For 12 crystals of space group C2/m, density of states near the Fermi level, density and volume per atom were calculated with PBE+D3(BJ) in VASP and are tabulated below. The mean atomic mass is not a calculated result but follows from the formula.

| crystal | DOS within 0.2 eV of the Fermi level (states/eV per atom) | mean atomic mass (u) | density (g/cm³) | volume per atom (Å³) |
|---|---|---|---|---|
| Li2N3 | 0.093 | 11.2 | 2.120 | 8.76 |
| ZnSe3N | 0.243 | 63.3 | 5.391 | 19.49 |
| CdSe3N | 0.281 | 72.7 | 5.577 | 21.64 |
| InAg | 0.320 | 111.3 | 9.023 | 20.49 |
| LiO8 | 0.358 | 15.0 | 2.387 | 10.43 |
| HgSe3N | 0.384 | 90.3 | 6.990 | 21.45 |
| TiTaSe2S2 | 0.423 | 75.1 | 6.342 | 19.68 |
| Ti2SiTe6 | 0.456 | 98.8 | 6.410 | 25.60 |
| PtWS4 | 0.466 | 84.5 | 7.696 | 18.24 |
| TaPtSe4 | 0.550 | 115.3 | 8.832 | 21.68 |
| NbPtTe4 | 0.652 | 133.1 | 8.576 | 25.76 |
| NbPt2Te6 | 0.732 | 138.7 | 9.057 | 25.44 |

Crystals with a higher mean atomic mass mostly have a higher density of states near the Fermi level as well. The trend does not hold for InAg and TiTaSe2S2: with a higher mean atomic mass (111.3 u against 75.1 u), InAg has a lower density of states near the Fermi level (0.320 states/eV per atom against 0.423 states/eV per atom). The 4 crystals that contain platinum have a mean density of states near the Fermi level of 0.600 states/eV per atom, against 0.320 states/eV per atom for the rest.